# Results for crystals that contain molybdenum, mean nearest-neighbour distance, Young's modulus, formation energy and transverse speed of sound

All 12 crystals that contain molybdenum in the table were run through UPET with PET-OMat-S to obtain their mean nearest-neighbour distance, Young's modulus, formation energy and transverse speed of sound.

| crystal | mean nearest-neighbour distance (Å) | Young's modulus (GPa) | formation energy (eV/atom) | transverse speed of sound (km/s) |
|---|---|---|---|---|
| NbMo3N4 (P-6m2) | 2.1832 | 530.1 | -0.63 | 4.93 |
| W7MoN8 (Imm2) | 2.1745 | 512.9 | -0.30 | 3.65 |
| TaMo3N2 (C2/m) | 2.1206 | 286.7 | -0.42 | 3.14 |
| ZrFe3Mo3Si6 (Cmm2) | 2.5104 | 237.6 | -0.33 | 3.83 |
| TaNbWMo3 (Cmm2) | 2.7544 | 224.6 | -0.06 | 2.60 |
| Ti2TaAl12Mo (P4/mmm) | 2.7090 | 199.2 | -0.35 | 4.22 |
| TaNb2MoAs8 (Pm) | 2.6211 | 192.1 | -0.40 | 3.12 |
| CoNiMo2Si8 (P2/m) | 2.3350 | 181.2 | -0.21 | 3.68 |
| MnMoH (P3m1) | 1.9259 | 177.6 | 0.06 | 2.74 |
| CoNiMoSi3 (R3m) | 2.3415 | 169.0 | -0.25 | 3.25 |
| Li12MoTeN8 (P-4m2) | 1.9957 | 158.9 | -0.60 | 4.69 |
| AgMo (P2_1/m) | 2.6626 | 144.4 | 0.40 | 2.32 |

The highest formation energy in the table belongs to AgMo (0.40 eV/atom), the lowest formation energy to NbMo3N4 (-0.63 eV/atom). There is a general tendency for a higher formation energy to come with a lower transverse speed of sound.

Compared with TaNb2MoAs8, CoNiMo2Si8 has a higher formation energy, -0.21 eV/atom against -0.40 eV/atom, and nevertheless a higher transverse speed of sound, 3.68 km/s against 3.12 km/s. Also off the trend are ZrFe3Mo3Si6 and TaMo3N2. The formation energy of ZrFe3Mo3Si6 is higher (-0.33 eV/atom against -0.42 eV/atom), while its transverse speed of sound is higher than that of TaMo3N2 (3.83 km/s against 3.14 km/s). Mean formation energy: -0.49 eV/atom for the 4 crystals that contain nitrogen, -0.14 eV/atom for all others.